The table lists the volume per atom, density of states near the Fermi level and density of 13 crystals that contain sulfur, calculated with LDA in the unnamed plane-wave code.

```
crystal	structure	volume per atom (Å³)	DOS within 0.2 eV of the Fermi level (states/eV per atom)	density (g/cm³)
TaVS5	Pmm2	22.8	0.309	4.086
NbSbS4	Cmmm	22.0	0.311	4.313
In2SiS	R3m	26.3	0.190	4.582
NbMoS4	P-6m2	17.6	0.424	4.988
BaNbS3	P6_3/mmc	21.7	0.322	4.997
MnS	rock salt	13.8	0.782	5.230
Ti2Se3S	P3m1	19.2	0.308	5.256
TaSnS4	P2/m	20.6	0.390	5.756
ZrReS4	P-6m2	18.8	0.580	5.969
Sn2CS2	I4/mmm	17.3	0.280	6.036
NbReS4	P-6m2	17.3	0.754	6.510
ReMoS4	P-6m2	16.6	0.519	6.829
Ru2AsS	Pmm2	14.6	0.507	8.778
```

The volume per atom mostly runs against the density. A crystal whose density is higher usually has a smaller volume per atom. Sn2CS2 and MnS break the pattern. Sn2CS2 has the higher density, 6.036 g/cm³ to 5.230 g/cm³, but its volume per atom is larger, 17.3 Å³ to 13.8 Å³. Density equals mean atomic mass divided by volume per atom. For Sn2CS2 the volume per atom is larger than for MnS, but the mean atomic mass is higher, 63 u against 43 u, which makes Sn2CS2 the denser of the two.